Calculated formation energy, density and mean nearest-neighbour distance for a set of crystals of space group Cmcm

For each of 8 crystals of space group Cmcm, we calculated the formation energy, density and mean nearest-neighbour distance with r2SCAN, using GPAW.

```
crystal	formation energy (eV/atom)	density (g/cm³)	mean nearest-neighbour distance (Å)
AlMoB	-0.4827	6.4	2.156
CaAg	-0.3100	4.6	3.019
InCl	-0.9659	4.3	2.816
CuSe	-0.1857	6.0	2.363
ZrHfAl6	-0.4906	5.2	2.820
Pd3Mo2	-0.0230	11.3	2.736
KTaO3	-2.6547	4.5	2.024
InI	-0.6654	5.4	3.219
```

On the whole, the higher the formation energy, the higher the density. CaAg goes against the trend when set beside InI. Its formation energy is higher, -0.3100 eV/atom against -0.6654 eV/atom, while its density is lower, 4.6 g/cm³ against 5.4 g/cm³. The highest formation energy in the table, -0.0230 eV/atom, is found for Pd3Mo2. At the other end, KTaO3 has the lowest formation energy, -2.6547 eV/atom.